Computed volume per atom and formation energy of crystals that contain boron

This entry records volume per atom and formation energy of 10 crystals that contain boron. The values were calculated with PBE, using GPAW.

| crystal | structure | volume per atom (Å³) | formation energy (eV/atom) |
|---|---|---|---|
| Ga2WB2 | Imm2 | 12.859 | 0.280 |
| B2SbAs | P3m1 | 16.065 | 0.241 |
| NiAuB | Pmn2_1 | 12.276 | 0.177 |
| B4As3N | Pmm2 | 11.776 | 0.071 |
| NiPdB | Pmn2_1 | 11.435 | -0.156 |
| Ag3BS3 | R-3c | 20.916 | -0.161 |
| CrFeB8 | C2/m | 7.390 | -0.225 |
| MnCoNi2B2 | Fmm2 | 8.933 | -0.257 |
| B6P | R-3m | 8.767 | -0.296 |
| VMnB4 | Pmmm | 7.749 | -0.474 |

Of the crystals listed, Ga2WB2 had the highest formation energy, 0.280 eV/atom, and VMnB4 the lowest formation energy, -0.474 eV/atom. Where the volume per atom was larger, the formation energy was mostly higher too. Against this tendency, Ag3BS3 had a larger volume per atom than NiAuB (20.916 Å³ and 12.276 Å³) but a lower formation energy (-0.161 eV/atom and 0.177 eV/atom).